## Density of states near the Fermi level, work function, surface energy and maximum atomic spin moment of films with (111) faces from calculation

The table lists the density of states near the Fermi level, work function, surface energy and maximum atomic spin moment of 8 films with (111) faces, calculated with PBEsol in SIESTA.

```
crystal     crystal structure    film  DOS within 0.2 eV of the Fermi level (states/eV per atom)  work function (eV)  surface energy (J/m²)  max. spin moment of an atom (μB)
MnNi3(111)         Cu3Au type   6.1 Å                                                      1.391                 4.7                    2.8                              3.52
Fe3Ni(111)         Cu3Au type   4.0 Å                                                      1.080                 4.7                    2.8                              2.73
Co(111)                   fcc  10.0 Å                                                      1.123                 5.0                    2.8                              1.68
FeNi3(111)         Cu3Au type   8.1 Å                                                      0.818                 4.9                    2.8                              2.89
Ni(111)                   fcc  14.0 Å                                                      1.714                 4.9                    2.7                              0.67
GaFe3(111)         Cu3Au type   6.2 Å                                                      1.109                 4.8                    2.4                              2.49
MnPt3(111)         Cu3Au type   6.7 Å                                                      1.076                 5.3                    2.3                              4.06
CoCu2(111)           fluorite  15.6 Å                                                      1.667                 4.7                    1.5                              1.52
```

- A higher density of states near the Fermi level is, in most cases, accompanied by a smaller maximum atomic spin moment.
- The trend does not hold for MnNi3(111) and Fe3Ni(111). Although the density of states near the Fermi level of MnNi3(111) is higher (1.391 states/eV per atom compared with 1.080 states/eV per atom), its maximum atomic spin moment is larger, at 3.52 μB against 2.73 μB.
- Averaged over the 3 crystals that contain iron, the density of states near the Fermi level is 1.002 states/eV per atom, against 1.394 states/eV per atom for the other crystals.